## Calculated Poisson's ratio, bulk modulus, volume per atom and shear modulus for crystals of space group Cmmm

For 7 crystals of space group Cmmm, Poisson's ratio, bulk modulus, volume per atom and shear modulus were calculated with MACE-MPA-0 in MACE 0.3.16, and the table gives the results.

| crystal | Poisson's ratio | bulk modulus (GPa) | volume per atom (Å³) | shear modulus (GPa) |
|---|---|---|---|---|
| AgMo | 0.38 | 183 | 16.552 | 46 |
| TaNbW4 | 0.34 | 320 | 16.743 | 115 |
| Fe5NiPt2 | 0.34 | 179 | 12.970 | 65 |
| NbBiO4 | 0.34 | 158 | 14.704 | 58 |
| MnNi2Pt | 0.31 | 197 | 12.984 | 85 |
| AgRu3 | 0.30 | 236 | 14.567 | 107 |
| ZrSiO4 | 0.28 | 227 | 10.550 | 117 |

The shear modulus is highest for ZrSiO4 and lowest for AgMo. Broadly, bulk modulus rises with shear modulus. The tendency fails for Fe5NiPt2 and AgMo: shear modulus 65 GPa against 46 GPa, bulk modulus 179 GPa against 183 GPa. The crystal with the higher shear modulus, Fe5NiPt2, has the lower bulk modulus.